### Crystals of space group R3m that contain nitrogen: densities

For this table we took 7 crystals of space group R3m that contain nitrogen and ran PBE calculations in VASP to get their densities. The mean atomic mass in the table was not a calculated result. It followed directly from the formula.

```
crystal     density (g/cm³)  mean atomic mass (u)
Y3Sc3GaN7             5.346                 40.67
CdSiN2                5.575                 42.13
CdGeN2                6.274                 53.26
TaNb2V2N5             8.937                 53.87
CdSnN2                6.551                 64.78
Hf2Ti2TaN5           10.937                 70.37
Hf2TiN2              10.966                 86.57
```

There was a rough trend: a higher density tended to come with a higher mean atomic mass. TaNb2V2N5 and CdSnN2 were among the cases that broke the trend. With 8.937 g/cm³, TaNb2V2N5 had a density that was higher than the 6.551 g/cm³ of CdSnN2, and still its mean atomic mass of 53.87 u was lower than the 64.78 u of CdSnN2. The lower density of CdSnN2 compared with TaNb2V2N5 came entirely from volume. Its atoms took up 16.42 Å³ each, against 10.01 Å³ for TaNb2V2N5, which outweighed their greater mass. Down the group, CdSiN2 5.575 g/cm³, CdGeN2 6.274 g/cm³, CdSnN2 6.551 g/cm³, each step gave a greater value of density than the one before. Hf2TiN2 stood out with the highest density of the set, 10.966 g/cm³, and Y3Sc3GaN7 with the lowest density, 5.346 g/cm³.